The table below lists the bulk modulus, volume per atom and Debye temperature of 15 crystals of space group Pm that contain nickel, all of which were calculated with PET-OMat-S in UPET.

```
crystal        bulk modulus (GPa)  volume per atom (Å³)  elastic Debye temperature (K)
Mn2Fe3Ni4Pt3                281.4                  11.8                          448.2
CoNi3B4                     267.2                   8.0                          654.8
CoNiRhRu                    220.2                  12.6                          449.5
V3Ni4Si                     190.6                  11.8                          387.7
MnFe3Co2Ni6                 169.8                  11.2                          434.2
Ni3PtSi4                    167.3                  13.0                          417.1
Ti4Ni4PtSi2Ge               166.4                  13.9                          418.9
Ni3Pd2PtSiGe2               164.3                  13.7                          296.7
CoNi3Si3Ge                  163.5                  12.4                          458.0
NiPt3Si3Ge                  159.0                  14.9                          312.5
ZrNbNi2                     158.1                  15.7                          323.5
Hf3Ni4Si                    154.4                  15.0                          255.7
TiCoNi2Si4                  143.7                  12.9                          426.6
Zr3NiSi4                    115.2                  16.6                          382.2
Cd3Ni3S4                     51.5                  20.3                          206.9
```

The volume per atom and the bulk modulus broadly move in opposite directions, so that crystals whose volume per atom is larger usually have a lower bulk modulus. One pair that departs from this trend is Ni3PtSi4 and CoNi3Si3Ge. Although the volume per atom of Ni3PtSi4 is larger (13.0 Å³ compared with 12.4 Å³), its bulk modulus of 167.3 GPa is higher than the 163.5 GPa found for CoNi3Si3Ge. The bulk modulus of Mn2Fe3Ni4Pt3, 281.4 GPa, is the highest in the set, whereas that of Cd3Ni3S4, 51.5 GPa, is the lowest.